### Elastic constant C33, Young's modulus, elastic constant C44 and mean nearest-neighbour distance of crystals of space group P6_3/mmc

GPAW was used with PBEsol for all entries. The table holds elastic constant C33, Young's modulus, elastic constant C44 and mean nearest-neighbour distance. It covers 8 crystals of space group P6_3/mmc.

\begin{tabular}{lrrrr}
\hline
crystal & C33 (GPa) & Young's modulus (GPa) & C44 (GPa) & mean nearest-neighbour distance (Å) \\
\hline
Cs2Te & 20.83 & 17.14 & 7.1 & 3.7651 \\
SiSn & 127.01 & 92.92 & 30.6 & 2.4672 \\
AlW3C2 & 399.72 & 285.00 & 108.2 & 2.2279 \\
KHgSb & 20.23 & 37.70 & 9.5 & 3.1005 \\
Li3P & 105.42 & 81.25 & 24.9 & 2.4757 \\
Li3Ag & 58.57 & 35.67 & 13.5 & 2.7781 \\
RbLiS & 44.02 & 46.71 & 17.9 & 2.7632 \\
Ta2Al3Ni & 364.16 & 304.03 & 122.1 & 2.5684 \\
\hline
\end{tabular}

The mean nearest-neighbour distance tends to go against the elastic constant C33. Crystals whose elastic constant C33 is higher mostly have a mean nearest-neighbour distance that is smaller. Cs2Te and KHgSb break this trend. Cs2Te has the higher elastic constant C33 of the two, 20.83 GPa against 20.23 GPa. Yet its mean nearest-neighbour distance is larger: 3.7651 Å against 3.1005 Å.